Table of minimum direct gap and electron affinity for films with (001) faces

Calculated values of the minimum direct gap and electron affinity for 9 films with (001) faces are collected in the table. The calculations used PBEsol in Quantum ESPRESSO 7.5.

```
crystal         crystal structure                    film  minimum direct gap (eV)  electron affinity (eV)
ScAlN2(001)              I4_1/amd                   8.3 Å                    1.254                     2.6
MgC2(001)                  I4/mmm                  14.1 Å                    2.154                     4.8
Ti3SO5(001)                     –  14 Å, S at the surface                    2.225                     5.2
LiInCl2(001)                    –  9 Å, Li at the surface                    2.582                     3.5
Zr3Hf2O10(001)                  –  8 Å, Hf at the surface                    3.259                     2.1
NaH(001)                rock salt                  21.6 Å                    3.740                     0.9
CsI(001)                rock salt                  11.4 Å                    3.939                     1.5
La2SO6(001)                  C2/c                  15.9 Å                    4.154                     1.0
BeO(001)                 P4_2/mnm                   6.7 Å                    5.312                     1.6
```

On the whole, the electron affinity is smaller where the minimum direct gap is larger. Against this tendency, BeO(001) has a larger minimum direct gap than NaH(001) (5.312 eV against 3.740 eV) and still a larger electron affinity (1.6 eV against 0.9 eV). Another case to look at is Ti3SO5(001) compared with ScAlN2(001). Although Ti3SO5(001) has the larger minimum direct gap of the two, at 2.225 eV against 1.254 eV, its electron affinity is larger: 5.2 eV for Ti3SO5(001), 2.6 eV for ScAlN2(001). BeO(001) has the largest minimum direct gap in the table, 5.312 eV, and ScAlN2(001) the smallest, 1.254 eV.